**Young's moduli for a set of crystals of two elements**

Listed below are the Young's moduli of 8 crystals of two elements, as calculated in UPET 0.3.1 with PET-OMat-S. The column for the mean atomic mass is derived from the formula of each crystal rather than from the calculations.

```
crystal,structure,Young's modulus (GPa),mean atomic mass (u)
ZrPt,CsCl type,32.3,143.2
LiTi2,P6_3/mmc,85.1,34.2
RuRe,P3m1,404.8,143.6
ZnNi,P4/mmm,160.0,62.0
ZrAl2,cubic Laves,201.5,48.4
VH2,fluorite,197.4,17.7
Pt9Re,P-6m2,133.9,194.2
Co6Ir,P-3m1,258.6,78.0
```

The Young's modulus ranges from 32.3 GPa for ZrPt to 404.8 GPa for RuRe. No clear connection between the mean atomic mass and the Young's modulus can be discerned in these data. With values of 143.2 u and 143.6 u, ZrPt and RuRe are nearly alike in mean atomic mass, whereas their Young's modulus of 32.3 GPa and 404.8 GPa sets them clearly apart.